I used VASP 6.6.1 with r2SCAN to calculate the lattice parameter c and mean nearest-neighbour distance of 6 crystals of space group P2_1/m that contain chlorine, and the table lists the results.

```
crystal    c (Å)  mean nearest-neighbour distance (Å)
Cu2H3ClO3   5.70                                 1.33
KClO3       6.87                                 1.75
LaCN2Cl     7.58                                 1.85
RbGeCl3     7.95                                 2.54
CsGeCl3     8.26                                 2.57
BaCSNCl     8.72                                 2.00
```

The lattice parameter c ranges from 5.70 Å for Cu2H3ClO3 to 8.72 Å for BaCSNCl. Crystals with a larger lattice parameter c mostly have a larger mean nearest-neighbour distance as well. The tendency does not hold for BaCSNCl and RbGeCl3. The lattice parameter c is 8.72 Å for BaCSNCl and 7.95 Å for RbGeCl3, so it is larger for BaCSNCl, whereas the mean nearest-neighbour distance of BaCSNCl (2.00 Å) is smaller than that of RbGeCl3 (2.54 Å).